### Films with (010) faces: density of states near the Fermi level and work function

For 18 films with (010) faces, density of states near the Fermi level and work function were calculated with PBEsol using Quantum ESPRESSO. The results are tabulated below.

```
crystal         crystal structure                     film  DOS within 0.2 eV of the Fermi level (states/eV per atom)  work function (eV)
BaSr(010)                    Cmmm                   13.4 Å                                                      1.188                 2.6
MgSi(010)                     P-1                    5.8 Å                                                      0.309                 3.3
Ti2Si2GeC(010)                  –    9 Å, C at the surface                                                      0.481                 3.3
ZrWSi(010)                   Ima2                    6.2 Å                                                      1.165                 3.5
TiMoSi2(010)                P-6m2                    8.8 Å                                                      0.829                 3.7
ZrTaN2(010)                  C2/m                    6.1 Å                                                      0.497                 3.8
MgAl4(010)                    P-1                   18.8 Å                                                      0.405                 4.2
TiAl2(010)                   Cmmm                   18.1 Å                                                      0.459                 4.3
HfTiSi4(010)                 Amm2                    7.2 Å                                                      0.655                 4.6
Nb2WMo3(010)                 Cmm2                    9.0 Å                                                      0.796                 4.6
Ni3Te2(010)                P2_1/m                    5.6 Å                                                      0.865                 4.6
Ta2WMo3(010)                    –   14 Å, W at the surface                                                      0.657                 4.7
TiWO4(010)                   Cmmm                    3.4 Å                                                      0.739                 4.7
PtIrSi2(010)               P2_1/m                    3.6 Å                                                      0.497                 4.7
TaW(010)                     Cmm2                    4.6 Å                                                      1.256                 4.7
TaWMo(010)                   Fmm2                    9.1 Å                                                      0.795                 4.8
NiPdSi2(010)                    –  11 Å, Si at the surface                                                      0.337                 4.8
Pd7Se2(010)                P2_1/c                   10.7 Å                                                      0.601                 4.9
```

TaW(010) has the highest density of states near the Fermi level in the table, 1.256 states/eV per atom. The lowest density of states near the Fermi level, 0.309 states/eV per atom, belongs to MgSi(010). No clear link between the density of states near the Fermi level and the work function appears here. Of the crystals listed, 6 contain tungsten. Their mean density of states near the Fermi level is 0.901 states/eV per atom, compared with 0.594 states/eV per atom for the others.